This table gathers calculated substitution energy and maximum gap near the Fermi level for 9 point defects in crystals that contain sulfur. The calculations were done in VASP with r2SCAN+D3(BJ).

```
crystal      crystal structure                      defect  substitution energy (eV)  max. gap near the Fermi level (eV)
Al3Ga5Se4S4               P3m1   P-doped, cell of 48 atoms                       2.1                               0.691
Mo2TeSe2S                 P3m1  Br-doped, cell of 24 atoms                       1.1                               0.223
SiS2                 CdI2 type  Br-doped, cell of 54 atoms                       0.7                               1.656
ZrHf2S6                  P-3m1  Cl-doped, cell of 36 atoms                      −0.2                               1.133
Sb2AsS2                   C2/m  Si-doped, cell of 30 atoms                       1.0                               0.438
TiS2                 CdI2 type  Hf-doped, cell of 27 atoms                      −0.8                               0.267
GeS2                  P4_2/nmc  Si-doped, cell of 24 atoms                      −1.0                               1.584
Ga2SeS                     R3m  As-doped, cell of 32 atoms                       1.9                               1.282
SnSeS                     P3m1  Br-doped, cell of 27 atoms                       0.0                               1.247
```

For these crystals, the maximum gap near the Fermi level and the substitution energy seem to vary independently of each other. Among the crystals that contain selenium, 4 in all, the mean substitution energy is 1.3 eV, while the remaining crystals average −0.1 eV. The substitution energy spans from −1.0 eV for Si-doped GeS2 to 2.1 eV for P-doped Al3Ga5Se4S4.

The defect energies are for neutral defects, with atoms exchanged with the pure elements.